Calculations with PET-OMAD-S in UPET 0.3.1 provide the density, volume per atom and minimum optical phonon frequency of the 16 crystals of three elements compiled below.

\begin{tabular}{lrrrr}
\hline
crystal & structure & density (g/cm³) & volume per atom (Å³) & min. optical phonon at Γ (cm⁻¹) \\
\hline
TiAl2Ru & F-43m & 5.9 & 14.3 & 162.62 \\
Ge3Sn3N8 & R-3m & 7.0 & 11.6 & 96.86 \\
CuGe2As3 & Cc & 5.5 & 21.8 & 49.63 \\
Y2GaP3 & P-6m2 & 4.6 & 20.6 & 27.99 \\
Na2InCl3 & P-3m1 & 3.0 & 24.7 & 48.21 \\
HfSi5N8 & Pm & 4.5 & 11.4 & 60.89 \\
MgPb2S3 & Pmn2\_1 & 6.2 & 24.0 & 23.35 \\
TiTaCu2 & P-6m2 & 10.2 & 14.5 & 63.93 \\
LiGaS2 & Pmmm & 2.7 & 21.3 & -103.85 \\
Hg2TeS & P-4m2 & 7.8 & 29.8 & 13.84 \\
WSiS5 & I4mm & 3.1 & 28.8 & -137.34 \\
Si3Sn3P8 & Pm & 3.6 & 22.8 & -157.24 \\
W3Mo2Si10 & C2/m & 8.5 & 13.3 & 91.52 \\
Ga3AlAs4 & P3m1 & 4.9 & 22.8 & 44.87 \\
V4Ge5Sn & I-4 & 6.5 & 17.6 & -107.25 \\
Ti2NiMo & Heusler & 7.4 & 14.0 & 204.70 \\
\hline
\end{tabular}

The data show a tendency for the volume per atom to be smaller in crystals whose minimum optical phonon frequency is higher. Na2InCl3 and V4Ge5Sn depart from this tendency. Na2InCl3 has the higher minimum optical phonon frequency (48.21 cm⁻¹ against -107.25 cm⁻¹), yet its volume per atom (24.7 Å³) is larger than that of V4Ge5Sn (17.6 Å³). Separating the 3 crystals that contain titanium from the others gives mean minimum optical phonon frequency values of 143.75 cm⁻¹ and -3.73 cm⁻¹, respectively. The phonon frequencies in the table follow the usual convention: an imaginary frequency is reported as a negative number. A structure with such a frequency is not stable in this form.